**Computed values of gap between filled and empty levels and maximum shift of a host atom for point defects in crystals that contain lithium**

I used SIESTA with PBE to calculate the gap between filled and empty levels and maximum shift of a host atom of 7 point defects in crystals that contain lithium. The table collects the results.

| crystal | crystal structure | defect | gap between filled and empty levels (eV) | max. shift of a host atom (Å) |
|---|---|---|---|---|
| Li16Nb2N8O | R-3 | Li interstitial, cell of 28 atoms | 0.0 | 0.20 |
| LiNbF6 | R-3 | Li vacancy, cell of 31 atoms | 0.0 | 0.07 |
| KLiTe | P4/nmm | Te vacancy, −1% biaxial strain in the (001) plane, cell of 23 atoms | 0.8 | 0.15 |
| Li3VO4 | Pmn2_1 | O vacancy (site 3 of 3), cell of 31 atoms | 1.0 | 0.19 |
| LiBr | rock salt | Br-on-Li antisite, cell of 54 atoms | 1.2 | 0.44 |
| LiHF2 | R-3m | F vacancy, −2% biaxial strain in the (0001) plane, cell of 31 atoms | 2.5 | 0.52 |
| LiH2BrO | Cmcm | O interstitial, cell of 41 atoms | 2.5 | 0.53 |

No crystal here has a maximum shift of a host atom above that of the O interstitial in LiH2BrO (0.53 Å) or below that of the Li vacancy in LiNbF6 (0.07 Å). The maximum shift of a host atom tends to grow with the gap between filled and empty levels, with some exceptions. The tendency does not hold for the Te vacancy in KLiTe and the Li interstitial in Li16Nb2N8O. The gap between filled and empty levels of the Te vacancy in KLiTe is larger (0.8 eV against 0.0 eV), but its maximum shift of a host atom (0.15 Å) is smaller than that of the Li interstitial in Li16Nb2N8O (0.20 Å).